Table of minimum direct gaps for crystals of three elements

This table gives the minimum direct gaps of 14 crystals of three elements. The values come from LAK calculations run in VASP. The crystal structures had been relaxed with PBE before these calculations. The mean atomic mass is not a result of the calculations. It follows from the formula.

\begin{tabular}{lrrr}
\hline
crystal & structure & mean atomic mass (u) & minimum direct gap (eV) \\
\hline
Al3Ga2As5 & R3m & 60 & 1.76 \\
ZrHfO4 & Pc & 56 & 4.48 \\
GeSnN2 & P2\_1/c & 55 & 1.96 \\
Y2InN3 & I4/mmm & 56 & 1.48 \\
KAg3O2 & P-3m1 & 66 & 1.62 \\
WSnO5 & Pmm2 & 55 & 1.98 \\
In3AsP2 & I-4m2 & 80 & 1.04 \\
Al7As3P4 & R3m & 38 & 2.99 \\
Zn3SiO5 & R3m & 34 & 1.82 \\
NbBiO4 & P-4m2 & 61 & 1.29 \\
AlIn3Sb4 & Pmm2 & 107 & 0.45 \\
HfSnO4 & P-4m2 & 60 & 2.81 \\
ZrHfO4 & P2\_1/c & 56 & 4.32 \\
Si3Ge4Sn & Amm2 & 62 & 0.53 \\
\hline
\end{tabular}

Crystals with a higher mean atomic mass mostly have a smaller minimum direct gap. This is a tendency, and exceptions occur. ZrHfO4 (Pc) and Zn3SiO5 go against this tendency. ZrHfO4 (Pc) has the higher mean atomic mass of the two (56 u against 34 u). Yet its minimum direct gap is larger (4.48 eV against 1.82 eV). WSnO5 and ZrHfO4 (P2_1/c) agree closely in mean atomic mass, with 55 u and 56 u. They differ clearly in minimum direct gap, with 1.98 eV and 4.32 eV.